### Results for crystals that contain cadmium: Young's modulus and density

Below are calculated Young's modulus and density for 11 crystals that contain cadmium. The values come from Stillinger-Weber calculations run in LAMMPS.

| crystal | structure | Young's modulus (GPa) | density (g/cm³) |
|---|---|---|---|
| Zn5Cd2Te7 | R3m | 54.25 | 5.7 |
| Cd3HgTe3S | Cm | 54.82 | 6.3 |
| Cd4HgSe5 | P6_3mc | 72.32 | 6.2 |
| Zn5CdSe6 | P3m1 | 74.72 | 5.4 |
| Zn5CdTe3Se3 | P31m | 78.22 | 5.6 |
| Zn3Cd2HgS6 | Pm | 78.35 | 5.1 |
| ZnCd3Se4 | P-43m | 80.19 | 5.6 |
| Zn5Cd5Se8S2 | Cm | 82.42 | 5.4 |
| Zn3Cd5S8 | Cm | 87.72 | 4.6 |
| Zn2Cd2SeS3 | Fmm2 | 90.35 | 4.8 |
| Zn4Cd4SeS7 | P3m1 | 98.96 | 4.7 |

In the table, Zn3Cd5S8 has the lowest density, 4.6 g/cm³, and Cd3HgTe3S the highest, 6.3 g/cm³. Density and Young's modulus mostly move in opposite directions in this set. ZnCd3Se4 has a higher density than Zn5CdSe6, 5.6 g/cm³ against 5.4 g/cm³, but a higher Young's modulus, 80.19 GPa against 74.72 GPa. This runs against the trend. The mean density is 5.9 g/cm³ for the 3 crystals that contain tellurium and 5.2 g/cm³ for all others.